Calculations with v2-sregTM in VASP supplied the degree of spin polarisation near the Fermi level, maximum atomic spin moment and density of states near the Fermi level shown for the 7 crystals of two elements in this table. The crystal structures used here had been relaxed beforehand with r2SCAN. The mean atomic mass needs no calculation of this kind, since it is fixed by the formula of each crystal.

| crystal | structure | mean atomic mass (u) | degree of spin polarisation (%) | max. spin moment of an atom (μB) | DOS within 0.2 eV of the Fermi level (states/eV per atom) |
|---|---|---|---|---|---|
| Ni2Rh7 | P-31m | 93.1 | 7 | 0.69 | 1.5 |
| Ti2Cu3 | I4/mmm | 57.3 | 17 | 0.38 | 0.7 |
| NiPt | P4/mmm | 126.9 | 55 | 0.80 | 1.1 |
| MnGa4 | Im-3m | 66.8 | 57 | 0.90 | 0.3 |
| Fe7Ni2 | P-31m | 56.5 | 64 | 2.70 | 0.8 |
| Co7Ni2 | P-31m | 58.9 | 71 | 1.83 | 1.0 |
| VO2 | rutile | 27.6 | 100 | 1.06 | 0.5 |

Crystals with a higher degree of spin polarisation near the Fermi level tend to have a larger maximum atomic spin moment as well, though the trend is not strict. Not every pair follows it, however. For VO2 the degree of spin polarisation near the Fermi level is 100 % and for Fe7Ni2 it is 64 %, so VO2 has the higher degree of spin polarisation near the Fermi level, but its maximum atomic spin moment of 1.06 μB is smaller than the 2.70 μB found for Fe7Ni2. Of the crystals in the table, Fe7Ni2 has the largest maximum atomic spin moment, at 2.70 μB, and Ti2Cu3 has the smallest, at 0.38 μB.